**Mean nearest-neighbour distance and effective hole mass for a set of crystals of space group P-4m2**

Calculations with AM05, carried out in VASP, yielded the mean nearest-neighbour distance and effective hole mass of the 7 crystals of space group P-4m2 shown in the table.

| crystal | mean nearest-neighbour distance (Å) | hole mass (mₑ) |
|---|---|---|
| GaAlAs2 | 2.46 | 0.159 |
| GaInP2 | 2.42 | 0.168 |
| HfSnC2 | 2.17 | 0.559 |
| Ti2Pt2SiGe | 2.54 | 0.705 |
| LuTaO4 | 2.06 | 1.341 |
| YNbO4 | 2.08 | 1.386 |
| LuNbO4 | 2.06 | 1.464 |

In most cases, the mean nearest-neighbour distance is smaller where the effective hole mass is larger. An exception is formed by Ti2Pt2SiGe and GaInP2: Ti2Pt2SiGe has the larger effective hole mass (0.705 mₑ against 0.168 mₑ), yet its mean nearest-neighbour distance is larger (2.54 Å against 2.42 Å).